**Computed lattice parameter a and density for a set of crystals with the fcc structure**

Here the lattice parameter a and density of 8 crystals with the fcc structure are shown. Each value was calculated in the unnamed plane-wave code, with BLYP+D4 as the method.

\begin{tabular}{lrr}
\hline
crystal & a (Å) & density (g/cm³) \\
\hline
Al & 3.9868 & 2.83 \\
Ni & 3.4983 & 9.11 \\
Cu & 3.5757 & 9.23 \\
Pb & 5.0173 & 10.89 \\
Pd & 3.9477 & 11.49 \\
Au & 4.1516 & 18.28 \\
Pt & 3.9697 & 20.71 \\
Ir & 3.8608 & 22.18 \\
\hline
\end{tabular}

Of all crystals in the table, Ir has the highest density, 22.18 g/cm³, while Al has the lowest density, 2.83 g/cm³. A clear link between lattice parameter a and density is not apparent in this set of crystals. Al and Pt have nearly the same lattice parameter a, 3.9868 Å and 3.9697 Å, but clearly different values of density: 2.83 g/cm³ for Al and 20.71 g/cm³ for Pt.